For 9 crystals that contain gallium I ran r2SCAN calculations in the unnamed code. The table gives the resulting band gap and density.

```
crystal,structure,band gap (eV),density (g/cm³)
Al3GaInP5,R3m,1.46,3.249
Al5GaAs6,Pmm2,1.78,3.959
Ga3AsP2,P3m1,1.64,4.549
Al2GaB2As5,Imm2,0.67,4.561
GaIn4P5,R3m,0.87,4.605
ScAlGa6O12,P1,3.49,5.316
Ga2In4Sb5N,P3m1,0.00,5.700
Ga4C3,R-3m,0.52,6.060
AlGa2Cd3Bi3Te3,Cc,0.00,6.224
```

The density is highest for AlGa2Cd3Bi3Te3, with 6.224 g/cm³, and lowest for Al3GaInP5, with 3.249 g/cm³. Where the density is higher, the band gap is mostly smaller. ScAlGa6O12 and Al3GaInP5 go against this. ScAlGa6O12 has the higher density (5.316 g/cm³ against 3.249 g/cm³), yet its band gap is larger: 3.49 eV against 1.46 eV. Averaged over the 3 crystals that contain phosphorus, the density is 4.134 g/cm³. For the others it is 5.303 g/cm³.